Effective electron mass and net spin moment per atom of crystals that contain fluorine

We calculated the effective electron mass and net spin moment per atom of 10 crystals that contain fluorine with r2SCAN, using the unnamed plane-wave code. The table collects the results.

| crystal | electron mass (mₑ) | net moment per atom (μB) |
|---|---|---|
| NiF2 (rutile) | 2.2 | 0.0 |
| K3MoF6 (Fm-3m) | 0.6 | 0.3 |
| MoBiF6 (R-3) | 0.8 | 0.4 |
| MnZnF6 (Fm-3m) | 1.0 | 0.4 |
| RePbF6 (R-3m) | 1.7 | 0.4 |
| MgMnF6 (Fm-3m) | 1.6 | 0.4 |
| MnNiF6 (R-3) | 4.2 | 0.6 |
| Cr2GeO4F2 (Pnma) | 1.4 | 0.7 |
| MnIn2F4 (I4/mmm) | 0.4 | 0.7 |
| MnCoF6 (R-3) | 3.5 | 0.8 |

The effective electron mass ranges from 0.4 mₑ for MnIn2F4 up to 4.2 mₑ for MnNiF6. Between the net spin moment per atom and the effective electron mass there is no clear pattern here.